The table below gives calculated values of the density of states near the Fermi level and work function for 17 films with (100) faces. All calculations used PW91 as implemented in VASP 6.6.1. All calculations were performed on structures relaxed beforehand with PBEsol.

```
crystal          crystal structure    film  DOS within 0.2 eV of the Fermi level (states/eV per atom)  work function (eV)
NiPtSi(100)                  I-4m2   9.7 Å                                                        0.4                5.08
PdSe2(100)                    Pa-3  15.8 Å                                                        0.6                4.88
CoWSi(100)                    Pnma  12.0 Å                                                        0.8                4.86
Pt2SiGe(100)                Pmn2_1   7.3 Å                                                        0.4                4.85
NiPtSiGe(100)               Pmn2_1   7.0 Å                                                        0.5                4.81
VSbTe4(100)                 Pmn2_1   7.2 Å                                                        0.6                4.68
HfWTe8(100)                   P422   6.5 Å                                                        0.7                4.67
CaCoAgAs2(100)               I-4m2   4.1 Å                                                        0.6                4.64
CoNiSiGe(100)                 P2_1   4.5 Å                                                        0.6                4.62
Al2CoCu(100)                Pmn2_1   8.3 Å                                                        0.4                4.60
ZrCo2Si2(100)               I4/mmm   5.6 Å                                                        1.0                4.50
HfPtGe2(100)                Pmn2_1   7.6 Å                                                        0.6                4.39
GeSn(100)                     C2/m  16.1 Å                                                        0.5                4.32
LuNi2B2C(100)               I4/mmm   5.1 Å                                                        0.5                4.27
ZrTiSi2(100)                Pmn2_1   7.4 Å                                                        0.6                3.75
HfTiSi2(100)                Pmn2_1   9.2 Å                                                        0.5                3.75
Li4NiPdAs4(100)               C2/m   6.3 Å                                                        0.2                3.31
```

For these crystals, knowing the work function gives little indication of the density of states near the Fermi level.